The table lists the density and mean nearest-neighbour distance of 11 crystals that contain vanadium, calculated with PET-OMat-S in UPET 0.3.1. Mean atomic mass is fixed by the formula and is not a result of the calculations. Calculations of this kind do not show whether all of these crystals can be made, and some exist only on paper.

```
crystal,structure,density (g/cm³),mean nearest-neighbour distance (Å),mean atomic mass (u)
ZrVW,Imma,10.2,2.797,109
VMnBi2,P-3m1,9.4,2.860,131
ZrHfV4,F-43m,8.0,2.737,79
NbV,P2_1/m,7.5,2.655,72
TaVMoSi6,P2,6.7,2.521,55
V3Sb2Se3,P-62m,6.4,2.565,79
NbV2SnO8,Immm,5.3,2.004,37
Nb3VO8,Cmmm,5.2,2.032,38
VS,WC type,5.2,2.387,42
Sr2ScVO6,P4/mmm,4.7,2.102,37
Ti3VO8,Cm,3.7,1.840,27
```

At 10.2 g/cm³, the density of ZrVW is the highest in the table. At 3.7 g/cm³, that of Ti3VO8 is the lowest. In most cases, a crystal with a larger mean nearest-neighbour distance also has a higher density.

Compare Sr2ScVO6 and NbV2SnO8: the mean nearest-neighbour distance of Sr2ScVO6 is larger (2.102 Å against 2.004 Å), but its density is lower (4.7 g/cm³ against 5.3 g/cm³). The 4 crystals that contain oxygen have a mean density of 4.7 g/cm³, the others one of 7.6 g/cm³.